Table of minimum direct gaps for crystals that contain oxygen

The table lists the minimum direct gaps of 11 crystals that contain oxygen, as calculated with TPSS in Quantum ESPRESSO 7.5. All calculations use crystal structures that had previously been relaxed with PBEsol. The mean atomic masses are obtained from the formulas, not from the calculations.

| crystal | structure | minimum direct gap (eV) | mean atomic mass (u) |
|---|---|---|---|
| TaV2PO10 | P4 | 1.61 | 34 |
| BaO | rock salt | 2.04 | 77 |
| ZnO | rock salt | 2.45 | 41 |
| SrTiO3 | cubic perovskite | 2.47 | 37 |
| AlCuO2 | P6_3/mmc | 2.64 | 31 |
| Nb2O5 | Pbam | 2.71 | 38 |
| ZrO2 | P2_1/c | 3.89 | 41 |
| Sc2O3 | C2/m | 4.21 | 28 |
| BaAlBO3F2 | P-62c | 6.88 | 33 |
| BeO | P4_2/mnm | 7.37 | 13 |
| BeO | rock salt | 8.97 | 13 |

On the whole, a larger minimum direct gap goes together with a lower mean atomic mass in this table. The tendency does not hold for every pair. For ZrO2, the minimum direct gap is larger than for TaV2PO10 (3.89 eV and 1.61 eV), but the mean atomic mass is higher (41 u and 34 u). The largest minimum direct gap in the table belongs to BeO (rock salt), at 8.97 eV, and the smallest to TaV2PO10, at 1.61 eV.